Crystals that contain selenium: elastic constant C44, elastic constant C11, band gap and elastic constant C13

The table below gathers 7 crystals that contain selenium and gives their elastic constant C44, elastic constant C11, band gap and elastic constant C13, all calculated with r2SCAN in the unnamed plane-wave code.

| crystal | structure | C44 (GPa) | C11 (GPa) | band gap (eV) | C13 (GPa) |
|---|---|---|---|---|---|
| MgCdSe2 | P-3m1 | 14.11 | 104.63 | 1.2 | 39.18 |
| Na2Se | P6_3/mmc | 17.68 | 51.04 | 1.9 | 13.58 |
| Zn3TeSeS | P3m1 | 24.61 | 102.28 | 0.8 | 35.07 |
| Ga2CuAgSe4 | I-4 | 31.95 | 84.81 | 0.6 | 53.72 |
| In2CuAsSe2 | I-4m2 | 33.29 | 101.41 | 0.0 | 49.10 |
| TaSeN | P4/nmm | 59.78 | 290.27 | 0.0 | 134.53 |
| Nb5Se4 | I4/m | 74.18 | 172.54 | 0.0 | 76.63 |

There is a general trend linking the two properties. Crystals whose band gap is larger mostly have an elastic constant C44 that is lower. Na2Se and MgCdSe2 go against the tendency: Na2Se has the larger band gap of the two (1.9 eV against 1.2 eV), while its elastic constant C44 is higher (17.68 GPa against 14.11 GPa).